GPAW calculations with PBEsol provided the minimum direct gaps of the 19 crystals that contain silicon in the table. The crystal structures were relaxed beforehand with LDA, a different method from the one used for these values. The column of mean atomic mass depends only on the formula of each crystal, not on the calculations.

| crystal | structure | mean atomic mass (u) | minimum direct gap (eV) |
|---|---|---|---|
| SiCO4 | P-6m2 | 17.35 | 6.1 |
| SiO2 | P4_12_12 | 20.03 | 6.0 |
| SiO2 | rutile | 20.03 | 5.7 |
| SiO2 | P4_32_12 | 20.03 | 5.7 |
| SiO2 | P6_222 | 20.03 | 5.8 |
| CaMgSi2O6 | C2/c | 21.65 | 5.3 |
| TiSiO4 | P-6m2 | 23.32 | 3.9 |
| Si2GeO6 | C222 | 24.98 | 4.8 |
| Si2GeN4 | P2_1/m | 26.40 | 4.0 |
| SiGeO4 | P-6m2 | 27.45 | 4.5 |
| Si3SnO8 | R3m | 27.58 | 3.3 |
| Si5SnC6 | P3m1 | 27.60 | 2.4 |
| SiS2 | I-42d | 30.74 | 3.0 |
| HfSi3O8 | R3m | 32.56 | 4.6 |
| Ge2SiN4 | P2_1/m | 32.77 | 3.2 |
| SnSiO4 | P-6m2 | 35.13 | 2.9 |
| SiPbF6 | R-3 | 43.66 | 5.7 |
| SiGe3 | C2/m | 61.49 | 0.4 |
| SiSn | R-3m | 73.40 | 0.5 |

A larger minimum direct gap tends to accompany a lower mean atomic mass, though not in every case. Although SiPbF6 has a larger minimum direct gap than TiSiO4 (5.7 eV and 3.9 eV), its mean atomic mass of 43.66 u is higher than the 23.32 u of TiSiO4.